This table holds the calculated minimum optical phonon frequency and volume per atom of 14 crystals of space group P6_3mc. The calculations were done in MACE at the MACE-MPA-0+D3(BJ) level. The mean atomic mass in the table is not a calculated result. It follows directly from the formula.

<table>
<tr><th>crystal</th><th>min. optical phonon at Γ (cm⁻¹)</th><th>volume per atom (Å³)</th><th>mean atomic mass (u)</th></tr>
<tr><td>BiTeCl</td><td>24.15</td><td>32.60</td><td>124.0</td></tr>
<tr><td>Cd4HgSe5</td><td>10.78</td><td>29.12</td><td>104.5</td></tr>
<tr><td>In2SeS</td><td>23.87</td><td>28.79</td><td>85.2</td></tr>
<tr><td>MgSe</td><td>41.46</td><td>26.09</td><td>51.6</td></tr>
<tr><td>MgZnSe2</td><td>33.26</td><td>24.49</td><td>61.9</td></tr>
<tr><td>WTeSe</td><td>20.08</td><td>22.42</td><td>130.1</td></tr>
<tr><td>MoTeSe</td><td>21.10</td><td>22.37</td><td>100.8</td></tr>
<tr><td>TiSiO4</td><td>−81.69</td><td>20.69</td><td>23.3</td></tr>
<tr><td>TiCO4</td><td>−125.85</td><td>16.32</td><td>20.6</td></tr>
<tr><td>YInCO</td><td>47.66</td><td>16.10</td><td>57.9</td></tr>
<tr><td>NbTlC2</td><td>20.46</td><td>16.02</td><td>80.3</td></tr>
<tr><td>YGaCO</td><td>68.04</td><td>13.40</td><td>46.7</td></tr>
<tr><td>YAlCO</td><td>97.02</td><td>13.33</td><td>36.0</td></tr>
<tr><td>MgO</td><td>112.75</td><td>11.86</td><td>20.2</td></tr>
</table>

On the whole, a larger volume per atom tends to come with a higher mean atomic mass. In2SeS and WTeSe go against this tendency. With a volume per atom of 28.79 Å³, In2SeS is above WTeSe (22.42 Å³), while the mean atomic mass of In2SeS, 85.2 u, is lower than that of WTeSe, 130.1 u. Among the entries, 6 crystals contain oxygen. Their volume per atom averages 15.28 Å³, and that of the other crystals 25.24 Å³. A negative number in the phonon table stands for an imaginary frequency. It tells us that the structure is not stable in this form. Keep in mind that calculations like these don't show whether all of these crystals can actually be made. Some of them exist only on paper.